### Point defects in crystals that contain gallium: substitution energy and maximum gap near the Fermi level

Below you will find 14 point defects in crystals that contain gallium. Their substitution energy and maximum gap near the Fermi level were computed with PBE in ABINIT.

```
crystal      crystal structure                                                                defect  substitution energy (eV)  max. gap near the Fermi level (eV)
AlGa2N3                   P3m1                                            Si-doped, cell of 24 atoms                      0.31                               2.182
GaInP2                     R3m  Si-doped, +1.5% biaxial strain in the (0001) plane, cell of 28 atoms                      1.57                               0.579
YAl4GaN6                    Cm                                            Pb-doped, cell of 24 atoms                      5.11                               1.145
GaN                   wurtzite  Mn-doped, +4.5% biaxial strain in the (0001) plane, cell of 36 atoms                      1.42                               0.545
Al2Ga2P3N                   C2                                            Si-doped, cell of 32 atoms                      2.73                               0.216
Al5GaN6                     R3                                            Si-doped, cell of 48 atoms                      2.84                               3.491
Ga4AsP3                   R-3m                                            Si-doped, cell of 32 atoms                      0.92                               0.319
Al2Ga3As2P3                 Cm                                            Si-doped, cell of 30 atoms                      1.95                               1.325
AlGa4B3N8                 Pmm2                                            Si-doped, cell of 32 atoms                      0.19                               2.800
Al3Ga2InN6                  Cm                                            Si-doped, cell of 24 atoms                     −0.06                               1.609
GaP                zinc blende                                            As-doped, cell of 32 atoms                      0.21                               1.482
AlGa3O6                     Cm                                             S-doped, cell of 30 atoms                      4.09                               1.482
AlGaAg2O4                P-3m1                                            Sc-doped, cell of 32 atoms                     −1.01                               0.954
GaAlP2                     R3m                                            Ge-doped, cell of 28 atoms                      2.11                               1.562
```

Sorting by maximum gap near the Fermi level does not bring any clear order into substitution energy for this set. The 10 crystals that contain aluminium have a mean maximum gap near the Fermi level of 1.677 eV. For the others the mean is 0.731 eV. Si-doped Al5GaN6 comes out on top in maximum gap near the Fermi level, at 3.491 eV, while Si-doped Al2Ga2P3N sits at the bottom with 0.216 eV.